Lattice parameter c, band gap and lattice parameter b for crystals of space group P2_1 that contain nitrogen

Calculations with PBE in VASP gave the lattice parameter c, band gap and lattice parameter b shown here. The table contains 11 crystals of space group P2_1 that contain nitrogen. Band gaps from PBE are usually too small compared with measurement.

```
crystal,c (Å),band gap (eV),b (Å)
ZrHfTi2N2,6.33,0.000,5.1463
HfSiN2O,5.96,3.629,5.1203
ZrSiN2O,6.01,3.137,5.1135
Al2GaAsN2,5.94,1.984,5.5271
YAlInN3,6.10,1.941,5.4017
Al2GaSbN2,6.15,0.633,5.6241
YScAlN3,6.16,2.211,5.0510
Mg2SiGeN4,6.58,3.300,5.1132
Al2GaPN2,5.86,2.581,5.4737
YAlBN3,5.46,1.547,4.8454
TiSiN2O,5.69,2.392,5.0690
```

The lattice parameter b ranges from 4.8454 Å for YAlBN3 to 5.6241 Å for Al2GaSbN2. The lattice parameter b varies without a clear pattern when the crystals are compared by band gap. In the series TiSiN2O 5.0690 Å, ZrSiN2O 5.1135 Å, HfSiN2O 5.1203 Å, only one element changes, moving down its group. The lattice parameter b increases every time. The mean lattice parameter b is 5.5416 Å for the 3 crystals that contain gallium. It is 5.1075 Å for the remaining crystals.